## Band gap and effective hole mass of crystals that contain selenium

Listed: band gap and effective hole mass of 14 crystals that contain selenium, computed with LDA in GPAW. Structures were relaxed beforehand with rev-vdW-DF2, not with the method used here. The mean atomic mass is not a calculated result. It follows from the formula.

| crystal | structure | mean atomic mass (u) | band gap (eV) | hole mass (mₑ) |
|---|---|---|---|---|
| PtSnP2Se6 | C2 | 84.96 | 0.53 | 1.92 |
| PtSn2SeS5 | P3m1 | 74.64 | 0.41 | 1.54 |
| W3MoSe8 | P-6m2 | 106.60 | 0.88 | 0.94 |
| WMoSe3S | P3m1 | 91.46 | 0.75 | 0.92 |
| MgPbSe2 | P3m1 | 97.36 | 0.73 | 0.81 |
| ZrHfSn2Se4S4 | P3m1 | 79.27 | 0.41 | 0.62 |
| ZrSn2SeS5 | P3m1 | 63.10 | 0.49 | 0.58 |
| Ge4TeSe3 | Pm | 81.88 | 0.43 | 0.36 |
| Sn2Pb2Se3S | Pm | 115.10 | 0.61 | 0.36 |
| Ge8Te3Se4S | Pm | 81.99 | 0.42 | 0.34 |
| Ge8Te2Se3S3 | Pm | 73.08 | 0.31 | 0.31 |
| PtSn3Se8 | C2/m | 98.58 | 0.32 | 0.28 |
| Sn2H2Se | C2/m | 63.68 | 0.38 | 0.28 |
| Hf2Se3S | Cm | 104.33 | 0.32 | 0.25 |

The largest effective hole mass is found for PtSnP2Se6 (1.92 mₑ), the smallest for Hf2Se3S (0.25 mₑ). A tendency is seen: as the effective hole mass rises, the band gap mostly rises with it. Compare PtSn2SeS5 (effective hole mass 1.54 mₑ, band gap 0.41 eV) with Sn2Pb2Se3S (effective hole mass 0.36 mₑ, band gap 0.61 eV). PtSn2SeS5 has the larger effective hole mass, yet the smaller band gap. Averaged over the 3 crystals that contain platinum, the effective hole mass is 1.25 mₑ. Over the remaining crystals it is 0.52 mₑ.